We calculated the net spin moment per atom, formation energy and volume per atom of 17 crystals of space group P6_3mc that contain cobalt with PBE, using VASP, and the results are collected in the table. Unlike the other columns, the mean atomic mass needs no calculation beyond the chemical formula.

| crystal | net moment per atom (μB) | mean atomic mass (u) | formation energy (eV/atom) | volume per atom (Å³) |
|---|---|---|---|---|
| TiNb2V3Co6 | 0.395 | 62 | -0.077 | 13.10 |
| Nb2CrFeCo8 | 1.200 | 64 | -0.015 | 12.29 |
| Nb2VCo9 | 0.515 | 64 | -0.052 | 12.09 |
| Nb2CrCo9 | 1.105 | 64 | -0.043 | 12.19 |
| ZrCrCo2 | 0.574 | 65 | -0.115 | 13.65 |
| Nb3FeCo8 | 0.604 | 67 | -0.105 | 12.43 |
| MnInCo4 | 1.583 | 68 | 0.051 | 12.97 |
| Nb2Co9Mo | 0.858 | 68 | -0.049 | 12.30 |
| K3Ca3CoSb4 | 0.000 | 71 | -0.536 | 33.36 |
| TaNb2Mn3Co6 | 0.493 | 74 | -0.115 | 12.48 |
| Sr3Cd4Co3Cu5 | 0.216 | 80 | 0.055 | 19.78 |
| Y3Co8Sn4 | 0.491 | 81 | -0.313 | 17.06 |
| VCo2Au | 0.958 | 91 | 0.343 | 14.37 |
| Y8In3Co | 0.000 | 93 | -0.381 | 27.49 |
| In3Cd8Co | 0.008 | 109 | 0.098 | 23.39 |
| Lu8Ga3Co | 0.000 | 139 | -0.428 | 23.43 |
| Lu8In3Co | 0.000 | 150 | -0.358 | 25.50 |

As a rule, though not a strict one, the crystals with a larger volume per atom are those with a smaller net spin moment per atom. The tendency does not always hold. For MnInCo4 the volume per atom is 12.97 Å³, for Nb2VCo9 it is 12.09 Å³. The net spin moment per atom of MnInCo4 is 1.583 μB, which is larger than the 0.515 μB of Nb2VCo9. Another case runs against the tendency. VCo2Au has a larger volume per atom than TaNb2Mn3Co6, 14.37 Å³ compared with 12.48 Å³, but its net spin moment per atom of 0.958 μB is larger than the 0.493 μB found for TaNb2Mn3Co6.